# Computed outward shift of the neighbours, defect formation energy and maximum shift of a host atom for point defects in crystals that contain platinum

For 9 point defects in crystals that contain platinum, we calculated the outward shift of the neighbours, defect formation energy and maximum shift of a host atom with PET-OMat-S, using UPET 0.3.1. The results are collected in the table below.

| crystal | crystal structure | defect | mean outward shift of neighbours (Å) | defect formation energy (eV) | max. shift of a host atom (Å) |
|---|---|---|---|---|---|
| PtTe | R-3m | Te vacancy, cell of 27 atoms | 0.01 | 2.0 | 0.228 |
| PtSi | Pnma | Pt vacancy, cell of 31 atoms | −0.11 | 0.5 | 0.240 |
| PtIrSi2 | P2_1/m | Si-on-Ir antisite, cell of 32 atoms | 0.00 | 2.8 | 0.210 |
| FeCo2Ni4Pt | P-4m2 | Pt vacancy, cell of 31 atoms | −0.06 | 2.0 | 0.063 |
| NaPt3B | P6/mmm | B vacancy, cell of 29 atoms | −0.05 | 1.9 | 0.117 |
| FeNiPt2 | P4/mmm | Ni vacancy, cell of 31 atoms | −0.02 | 1.4 | 0.022 |
| YPt3 | Cu3Au type | Y vacancy, cell of 31 atoms | −0.09 | 1.4 | 0.091 |
| Fe6PdPt | P4/mmm | Pt-on-Pd antisite, cell of 32 atoms | 0.00 | −0.6 | 0.016 |
| VPt2Si3 | Pmc2_1 | Pt vacancy (next to 2 Pt, 5 Si and 3 V), cell of 23 atoms | −0.07 | 2.4 | 0.200 |

The outward shift of the neighbours ranges from −0.11 Å for the Pt vacancy in PtSi to 0.01 Å for the Te vacancy in PtTe. The defect formation energy and the outward shift of the neighbours vary largely independently of each other across the table.

The defects considered here are neutral. Their energies are given for atoms exchanged with the pure elements.